Elastic constant C12, volume per atom, elastic constant C44 and density of 9 crystals of space group R-3m, from PET-OMat-S calculations in UPET.

```
crystal     C12 (GPa)  volume per atom (Å³)  C44 (GPa)  density (g/cm³)
HfNb3N4         190.9                  11.2      160.5              9.5
TaNb4N5         205.9                  11.0      148.4              9.4
ScAlN2          126.0                  10.0      129.0              4.2
NbVSi2          114.4                  15.9       95.3              5.2
In2AsP           37.6                  22.5       37.7              6.2
CdPb3S4          45.5                  25.4       26.0              7.0
MnAl2Pt4Ru      200.7                  15.0       14.7             13.7
Au3Pd3Sn2       117.3                  18.1        9.4             13.1
Na4HgSb2          8.0                  34.6        3.0              3.7
```

Elastic constant C44 ranges from 3.0 GPa for Na4HgSb2 to 160.5 GPa for HfNb3N4. Where volume per atom is larger, elastic constant C44 is mostly lower. An exception is HfNb3N4: its volume per atom is larger than that of ScAlN2 (11.2 Å³ against 10.0 Å³), yet its elastic constant C44 is higher (160.5 GPa against 129.0 GPa). Mean elastic constant C44: 146.0 GPa for the 3 crystals that contain nitrogen, 31.0 GPa for the rest.